A look at maximum gap near the Fermi level and change in volume per atom in point defects in crystals that contain indium

The table below lists the maximum gap near the Fermi level and change in volume per atom of 9 point defects in crystals that contain indium, all calculated with LDA in VASP 6.6.1.

\begin{tabular}{lrrrr}
\hline
crystal & crystal structure & defect & max. gap near the Fermi level (eV) & change in volume (\%) \\
\hline
AlGaIn2As4 & Pmm2 & Cd-doped, cell of 32 atoms & 0.29 & 1.04 \\
Ga2InN3 & P3m1 & Si-doped, cell of 24 atoms & 0.63 & -0.90 \\
Sc4InN5 & R-3m & 25\% Ca & 0.78 & 5.17 \\
In2S3 & R-3c & 25\% Cd & 0.80 & 0.08 \\
AlIn3O6 & R3 & Sn-doped, cell of 40 atoms & 1.74 & 0.52 \\
ScInN2 & Pmmn & 12.5\% Mg & 1.90 & -0.37 \\
InB2N3 & P6\_3/mcm & Be-doped, cell of 36 atoms & 2.20 & -0.37 \\
ScIn3O6 & R3 & Ca-doped, cell of 40 atoms & 2.24 & 1.47 \\
AlInO3 & R32 & 12.5\% Sn & 2.36 & 0.88 \\
\hline
\end{tabular}

As for change in volume per atom and maximum gap near the Fermi level, the table gives no sign that one tracks the other. Among the 3 crystals that contain scandium, the mean change in volume per atom is 2.09 %. For all the others it is 0.21 %. Sc4InN5 with 25% Ca tops the list for change in volume per atom with 5.17 %, while Si-doped Ga2InN3 comes last with -0.90 %.